# Crystals that contain oxygen, calculated mean nearest-neighbour distance, density of states near the Fermi level and formation energy

The mean nearest-neighbour distance, density of states near the Fermi level and formation energy of 11 crystals that contain oxygen in this table come from WC calculations in SIESTA 5.4.2. Mean atomic masses come from the formulas, not from the calculations.

```
crystal,structure,mean nearest-neighbour distance (Å),DOS within 0.2 eV of the Fermi level (states/eV per atom),formation energy (eV/atom),mean atomic mass (u)
V2O5,I4/mmm,1.78,0.30,-2.2269,26.0
Mn6O,P-31m,1.93,1.15,-0.2450,49.4
WO2,rutile,1.97,0.29,-2.0265,71.9
TaO2,I4_1/amd,2.00,0.22,-2.8094,71.0
Ti6O,P-31m,2.08,0.74,-0.8855,43.3
Ca2NbSnO6,I4/m,2.10,0.19,-2.6718,38.8
Mo6O,P-31m,2.13,0.90,-0.0945,84.5
Sr2HfNbO6,I4/m,2.15,0.24,-3.3737,54.3
LaAgO3,cubic perovskite,2.20,0.18,-1.6120,59.0
In2O,Pn-3m,2.21,0.55,-0.3646,81.9
NaInO,P4/mmm,2.29,0.21,-0.9745,51.3
```

Density of states near the Fermi level ranges from 0.18 states/eV per atom for LaAgO3 to 1.15 states/eV per atom for Mn6O. Where the density of states near the Fermi level is higher, the formation energy is usually higher too. An exception: Sr2HfNbO6 has a higher density of states near the Fermi level than LaAgO3 (0.24 states/eV per atom against 0.18 states/eV per atom), while its formation energy is lower (-3.3737 eV/atom against -1.6120 eV/atom). V2O5 is also an exception. Its density of states near the Fermi level is higher than that of NaInO (0.30 states/eV per atom against 0.21 states/eV per atom), yet its formation energy is lower (-2.2269 eV/atom against -0.9745 eV/atom).